Below are r2SCAN values of maximum atomic spin moment and substitution energy for 13 ruthenium-doped crystals, obtained with the unnamed code.

\begin{tabular}{lrrrr}
\hline
crystal & crystal structure & defect & max. spin moment of an atom (μB) & substitution energy (eV) \\
\hline
AlGa2InAs4 & R3m & Ru-doped, cell of 48 atoms & 0.548 & 2.3 \\
CuSbS2 & Pnma & Ru-doped, cell of 32 atoms & 0.619 & 1.9 \\
ZrO2 & P2\_1/c & Ru-doped, cell of 24 atoms & 1.249 & 9.0 \\
SrTiO3 & I4/mcm & Ru-doped, cell of 40 atoms & 1.253 & 7.0 \\
ZnS & P6\_3mc & Ru-doped, cell of 32 atoms & 1.320 & 3.4 \\
ZnTe & zinc blende & Ru-doped, cell of 32 atoms & 1.466 & 2.9 \\
Cu2ZnSnS4 & I-42m & Ru-doped, cell of 32 atoms & 1.832 & 1.1 \\
LiLa2FeO6 & R-3 & Ru-doped, cell of 40 atoms & 2.471 & 0.8 \\
AlFe3 & Fm-3m & Ru-doped, cell of 32 atoms & 2.705 & 0.2 \\
Fe6Si & R-3m & Ru-doped, cell of 28 atoms & 2.752 & 0.4 \\
Fe2CoGe & F-43m & Ru-doped, cell of 32 atoms & 2.874 & 0.8 \\
FeCo3 & P4/mmm & Ru-doped, cell of 32 atoms & 2.918 & 0.7 \\
FeNi3 & Cu3Au type & Ru-doped, cell of 32 atoms & 3.244 & 0.9 \\
\hline
\end{tabular}

- A higher substitution energy tends to go with a smaller maximum atomic spin moment.
- Compared with Ru-doped AlFe3, Ru-doped FeNi3 has a higher substitution energy, 0.9 eV against 0.2 eV, but a larger maximum atomic spin moment, 3.244 μB against 2.705 μB.
- The substitution energy is highest for Ru-doped ZrO2, at 9.0 eV, and lowest for Ru-doped AlFe3, at 0.2 eV.